For 8 crystals that contain germanium, the formation energy and effective hole mass were calculated with PBEsol using VASP 6.6.1, and the results are collected in the following table.

| crystal | formation energy (eV/atom) | hole mass (mₑ) |
|---|---|---|
| HfSiGe2O8 (C2/m) | -2.437 | 1.5 |
| MgHfCdGeO6 (R3) | -2.397 | 2.1 |
| Si2GeSnO8 (P2) | -2.194 | 1.8 |
| TiGe3O8 (C2/m) | -2.106 | 1.4 |
| Tl2Ge2I3Br3 (Cm) | -0.664 | 0.1 |
| K2Hg3Ge2S8 (C2) | -0.557 | 0.8 |
| ZnCu2GeS4 (Aem2) | -0.482 | 0.6 |
| Au2GeS3 (Cc) | -0.072 | 0.4 |

Where the formation energy is higher, the effective hole mass is mostly smaller. Compared with Tl2Ge2I3Br3, ZnCu2GeS4 has the higher formation energy (-0.482 eV/atom against -0.664 eV/atom). Even so, its effective hole mass is larger: 0.6 mₑ against 0.1 mₑ. A mean formation energy of -2.284 eV/atom is found for the 4 crystals that contain oxygen, compared with -0.444 eV/atom for the others.